### Density and mean nearest-neighbour distance of crystals that contain zinc

For 14 crystals that contain zinc we calculated the density and mean nearest-neighbour distance with PET-MAD-S 1.6 in UPET, and the results are gathered in the table below.

```
crystal             structure  density (g/cm³)  mean nearest-neighbour distance (Å)
ZnHgP            half-Heusler             8.07                                2.707
ZnPbTe2                  R-3m             7.61                                2.993
ZnPbS2                   Pmmn             6.52                                2.576
ZnAgF3       cubic perovskite             6.05                                2.156
MgZnHgTe3                C222             5.74                                2.734
ZnCd2Te3                I-4m2             5.67                                2.749
Zn3Cd4Te7                Imm2             5.67                                2.720
Mg3ZnIn2                 Amm2             4.80                                2.975
Mg3Zn5CdSe9              P31m             4.60                                2.487
ZnSiN2                  P-6m2             4.23                                1.807
CaZn2Si2                 Imm2             4.22                                2.581
TiZnH6                   R-3m             3.95                                1.593
Mg5ZnSe6                   R3             3.55                                2.526
Ca4Li2ZnCd               R-3m             2.65                                3.264
```

ZnHgP shows the highest density in this set, 8.07 g/cm³, and Ca4Li2ZnCd the lowest, 2.65 g/cm³. The density does not follow the mean nearest-neighbour distance in any recognisable pattern across this set.